Table of basal-plane Drude plasma energy and longitudinal speed of sound for crystals of two elements

Below are 8 crystals of two elements. For each, the basal-plane Drude plasma energy and longitudinal speed of sound were calculated with PBE, using VASP.

| crystal | structure | basal-plane Drude plasma energy (eV) | longitudinal speed of sound (km/s) |
|---|---|---|---|
| TiAs | NiAs type | 2.87 | 5.9 |
| SrSi2 | CdI2 type | 3.30 | 5.5 |
| MnAl | P4/mmm | 4.81 | 6.9 |
| MnPd | P4/mmm | 5.38 | 4.8 |
| AlNi | R-3m | 5.66 | 6.3 |
| NiCu | P4/mmm | 5.90 | 5.3 |
| TaNb | P4/mmm | 8.07 | 4.4 |
| MgAg | CsCl type | 8.46 | 4.2 |

The longitudinal speed of sound and the basal-plane Drude plasma energy tend to move in opposite directions. Where the longitudinal speed of sound is higher, the basal-plane Drude plasma energy is mostly lower. Not every pair follows this. MnAl has a longitudinal speed of sound of 6.9 km/s, and TiAs one of 5.9 km/s. The basal-plane Drude plasma energy of MnAl is higher, however, at 4.81 eV compared with 2.87 eV. Of all entries, MgAg has the highest basal-plane Drude plasma energy (8.46 eV). At the other end stands TiAs, with 2.87 eV.